Density and mean nearest-neighbour distance across a set of crystals of space group R3m that contain carbon

None of the values in this table are measured. The density and mean nearest-neighbour distance of these 8 crystals of space group R3m that contain carbon come from PET-OMat-S calculations carried out in UPET 0.3.1.

| crystal | density (g/cm³) | mean nearest-neighbour distance (Å) |
|---|---|---|
| Si2C3 | 3.10 | 1.76 |
| Ti2Si3C5 | 3.44 | 1.94 |
| Zr2Si3C5 | 4.23 | 1.98 |
| ZrSi3Ge3C | 4.43 | 2.14 |
| Hf2Si3C5 | 6.52 | 1.96 |
| SiGe3PbC5 | 6.53 | 1.99 |
| TiTaVC2 | 8.59 | 2.12 |
| Ta2Mo2C3 | 11.75 | 2.15 |

A higher density usually goes with a larger mean nearest-neighbour distance in this table. This is a tendency, and it has exceptions. The tendency does not hold everywhere. Take SiGe3PbC5 and ZrSi3Ge3C: SiGe3PbC5 has the higher density, 6.53 g/cm³ against 4.43 g/cm³, but its mean nearest-neighbour distance of 1.99 Å is smaller than the 2.14 Å of ZrSi3Ge3C. The density runs from 3.10 g/cm³ for Si2C3 up to 11.75 g/cm³ for Ta2Mo2C3. The series Ti2Si3C5 3.44 g/cm³, Zr2Si3C5 4.23 g/cm³, Hf2Si3C5 6.52 g/cm³ swaps one element for its heavier neighbour in the same group, and the density rises throughout.